The table below lists the Young's modulus, Poisson's ratio and transverse speed of sound of 10 crystals of space group P2/m, calculated with PET-OMAD-S in UPET.

| crystal | Young's modulus (GPa) | Poisson's ratio | transverse speed of sound (km/s) |
|---|---|---|---|
| TaMo3N4 | 506.4 | 0.2517 | 4.31 |
| LuScIn2N4 | 270.9 | 0.2645 | 3.54 |
| TaW3 | 262.7 | 0.3342 | 2.28 |
| TaWMo2 | 238.7 | 0.3405 | 2.48 |
| NbVMo2 | 160.8 | 0.3712 | 2.53 |
| ScTaMo2 | 146.0 | 0.3524 | 2.29 |
| Al6Cu2Rh | 136.5 | 0.2864 | 3.43 |
| PtSnTe4 | 51.0 | 0.3526 | 1.50 |
| SnPbPCl | 50.6 | 0.3164 | 1.76 |
| GePb3 | 22.1 | 0.4028 | 0.87 |

A higher transverse speed of sound mostly goes with a higher Young's modulus in this table. An exception: Al6Cu2Rh has a higher transverse speed of sound than TaW3 (3.43 km/s and 2.28 km/s), but the Young's modulus of Al6Cu2Rh, 136.5 GPa, is lower than that of TaW3, 262.7 GPa. The Young's modulus ranges from 22.1 GPa for GePb3 to 506.4 GPa for TaMo3N4.